### Debye temperature, Young's modulus, elastic constant C12 and formation energy of crystals that contain phosphorus

The table below gives the Debye temperature, Young's modulus, elastic constant C12 and formation energy of 8 crystals that contain phosphorus. All values come from PET-MAD-S 1.6 calculations carried out in UPET.

| crystal | structure | elastic Debye temperature (K) | Young's modulus (GPa) | C12 (GPa) | formation energy (eV/atom) |
|---|---|---|---|---|---|
| In2SbP | R3m | 223.87 | 60.7 | 34.40 | -0.245 |
| Ga2InSb2P | I-4m2 | 252.65 | 71.6 | 22.90 | -0.227 |
| Al4Sb2AsP | P3m1 | 337.64 | 85.0 | 41.19 | -0.395 |
| Al3B3Sb5P | P3m1 | 363.66 | 112.0 | 34.50 | 0.096 |
| Ga5InP6 | P3m1 | 390.22 | 113.2 | 45.18 | -0.476 |
| Ta4NbP5 | P-6m2 | 433.89 | 273.1 | 83.38 | -1.034 |
| Al4P3N | R3m | 572.65 | 131.1 | 68.52 | -0.698 |
| Al5BP2N4 | P3m1 | 802.24 | 234.1 | 85.08 | -1.069 |

On the whole, the elastic constant C12 falls as the formation energy rises, although the trend admits exceptions. Al3B3Sb5P and In2SbP depart from the trend. With a formation energy of 0.096 eV/atom, Al3B3Sb5P exceeds In2SbP (-0.245 eV/atom), yet the elastic constant C12 of Al3B3Sb5P, 34.50 GPa, is higher than that of In2SbP, 34.40 GPa.